We calculate the elastic constant C33, elastic constant C11, volume per atom and elastic constant C44 of 17 crystals that contain tellurium with LDA in CP2K, and the following table reports the results.

| crystal | C33 (GPa) | C11 (GPa) | volume per atom (Å³) | C44 (GPa) |
|---|---|---|---|---|
| B2TeC (P3m1) | 54.79 | 309 | 12.17 | 15 |
| Mo2TeSeS2 (R3m) | 59.65 | 208 | 19.29 | 20 |
| ZrSnTe (P4/nmm) | 192.82 | 164 | 23.19 | 64 |
| B2Te5 (I4/m) | 123.75 | 65 | 25.31 | 23 |
| CdPbTeSe (R3m) | 80.79 | 94 | 26.76 | 30 |
| SbAsTe2Se (R3m) | 46.10 | 101 | 27.38 | 28 |
| Al2CuAgTe4 (I-42m) | 77.73 | 76 | 27.87 | 30 |
| Cd2TeS (P-4m2) | 65.09 | 83 | 28.70 | 20 |
| In4TeSe2S (P3m1) | 37.53 | 68 | 28.83 | 9 |
| GaTe (P-6m2) | 28.75 | 80 | 29.24 | 10 |
| Zn2CdTe3 (P3m1) | 93.81 | 83 | 29.33 | 19 |
| GaAgTe2 (I-42d) | 67.20 | 72 | 29.39 | 27 |
| Ag2HgSiTe4 (I-42m) | 64.56 | 66 | 30.18 | 23 |
| InGeTe3 (P-31m) | 30.36 | 78 | 30.37 | 10 |
| HgZnTe2 (P6_3mc) | 89.68 | 74 | 30.51 | 16 |
| GeSnBi2Te5 (R3m) | 51.36 | 69 | 31.42 | 14 |
| InTe (P6_3/mmc) | 33.20 | 58 | 34.50 | 8 |

As a rule, though not without exception, the crystals with the higher elastic constant C33 also show the higher elastic constant C44. Compare HgZnTe2 with SbAsTe2Se. The elastic constant C33 of HgZnTe2 is higher (89.68 GPa against 46.10 GPa), while its elastic constant C44 is lower (16 GPa against 28 GPa). Among these crystals, ZrSnTe has the highest elastic constant C33, 192.82 GPa, and GaTe the lowest, 28.75 GPa. For the 3 crystals that contain indium, the elastic constant C33 averages 33.70 GPa. The remaining crystals average 78.29 GPa.